Below are calculated values of band gap, Debye temperature and shear modulus for 12 crystals of three elements. The calculations used r2SCAN in VASP. Mean atomic masses are taken from the formulas.

\begin{tabular}{lrrrrr}
\hline
crystal & structure & mean atomic mass (u) & band gap (eV) & elastic Debye temperature (K) & shear modulus (GPa) \\
\hline
TaNbBi2 & Imm2 & 173.0 & 0.0 & 229.7 & 48 \\
Ca4P2O & I4/mmm & 34.0 & 1.6 & 508.2 & 48 \\
Si6GeSn & R3m & 45.0 & 0.4 & 489.0 & 59 \\
Ga4As3P & Pmm2 & 66.8 & 1.2 & 373.6 & 51 \\
Al6Sb5As & P-62m & 70.5 & 0.0 & 241.6 & 22 \\
CrAgS2 & R3m & 56.0 & 1.1 & 322.1 & 33 \\
Sc3SnC & Pm-3m & 53.1 & 0.0 & 531.2 & 87 \\
Zr2BC & P4/mmm & 51.3 & 0.0 & 617.3 & 124 \\
Mg3ZnO4 & P4/mmm & 25.3 & 3.4 & 806.1 & 119 \\
Al2InBi3 & P3m1 & 132.6 & 0.0 & 186.9 & 21 \\
KTaO3 & cubic perovskite & 53.6 & 2.6 & 621.1 & 135 \\
CdHg5Se6 & P31m & 132.4 & 0.0 & 145.7 & 13 \\
\hline
\end{tabular}

The Debye temperature is highest for Mg3ZnO4, with 806.1 K. It is lowest for CdHg5Se6, with 145.7 K. The Debye temperature and the shear modulus tend to rise together. Some crystals do not follow this. Ca4P2O and Ga4As3P do not fit the tendency. The Debye temperature is 508.2 K for Ca4P2O and 373.6 K for Ga4As3P. The shear modulus is 48 GPa for Ca4P2O and 51 GPa for Ga4As3P, so the shear modulus of Ca4P2O is lower. Averaged over the 3 crystals that contain oxygen, the Debye temperature is 645.1 K. Averaged over all others, it is 348.6 K.